The table below lists the band gaps of 6 crystals of space group P2_1/m that contain rubidium, calculated with PBEsol in GPAW. The mean atomic mass requires no calculation of the crystal, as it is fixed by the chemical formula.

```
crystal,mean atomic mass (u),band gap (eV)
RbSnCl3,62.1,2.795
RbHO,34.2,3.207
Rb2Li2SeS,49.3,2.568
CsRb,109.2,0.000
RbSO2F,33.7,4.112
RbHS,39.5,3.045
```

Across the table, the mean atomic mass tends to decrease as the band gap increases, though not in every case. Not every pair follows the trend, however. RbSnCl3 has a larger band gap than Rb2Li2SeS, with 2.795 eV compared with 2.568 eV, but its mean atomic mass of 62.1 u is higher than the 49.3 u of Rb2Li2SeS.